**Computed densities of states near the Fermi level of crystals that contain carbon**

For 9 crystals that contain carbon, the densities of states near the Fermi level were calculated with AM05 using Elk, and the results are collected in the table. The crystal structures had been relaxed beforehand with PBE. No calculation was needed for the mean atomic mass, which followed from the formula.

```
crystal          DOS within 0.2 eV of the Fermi level (states/eV per atom)  mean atomic mass (u)
HfC (rock salt)                                                       0.15                  95.3
ZrHfC2 (R-3m)                                                         0.15                  73.4
TiTaC2 (P4/mmm)                                                       0.30                  63.2
HfTiC2 (P4/mmm)                                                       0.15                  62.6
NbC (rock salt)                                                       0.37                  52.5
MgNi3C (Pm-3m)                                                        0.88                  42.5
TiNbC2 (P4/mmm)                                                       0.32                  41.2
GaBC (P-6m2)                                                          0.27                  30.8
TiVC2 (P4/mmm)                                                        0.43                  30.7
```

Along the series TiVC2 0.43 states/eV per atom, TiNbC2 0.32 states/eV per atom, TiTaC2 0.30 states/eV per atom, in which one element moved down its group while the rest stayed the same, every step lowered the density of states near the Fermi level. On the whole, the density of states near the Fermi level was lower where the mean atomic mass was higher, although the tendency was not strict.

Against this tendency, NbC had a higher mean atomic mass than GaBC (52.5 u against 30.8 u) but a density of states near the Fermi level that was higher (0.37 states/eV per atom against 0.27 states/eV per atom). We compared the 3 crystals that contain hafnium with the rest: their mean density of states near the Fermi level was 0.15 states/eV per atom, compared with 0.43 states/eV per atom for the others.